Calculated Poisson's ratio, Debye temperature and volume per atom for crystals that contain oxygen

The table lists the Poisson's ratio, Debye temperature and volume per atom of 7 crystals that contain oxygen, calculated with SevenNet-l3i5+D3(BJ) in SevenNet.

| crystal | Poisson's ratio | elastic Debye temperature (K) | volume per atom (Å³) |
|---|---|---|---|
| ZnAlTlO4 (R3m) | 0.366 | 364.8 | 12.025 |
| ZnSiO3 (Cm) | 0.324 | 497.3 | 10.012 |
| SiGeSn2O8 (I-4m2) | 0.309 | 567.3 | 11.264 |
| Al3InO6 (Cm) | 0.304 | 610.3 | 10.665 |
| YScO3 (Pnma) | 0.300 | 568.0 | 12.319 |
| Sr2HfTiO6 (P4mm) | 0.260 | 516.9 | 13.110 |
| Ba3Hf2SnO9 (P-3m1) | 0.241 | 478.9 | 14.523 |

Crystals with a higher Poisson's ratio mostly had a smaller volume per atom. Against this tendency, the volume per atom of ZnAlTlO4 (12.025 Å³) was larger than that of Al3InO6 (10.665 Å³), even though its Poisson's ratio was higher (0.366 against 0.304).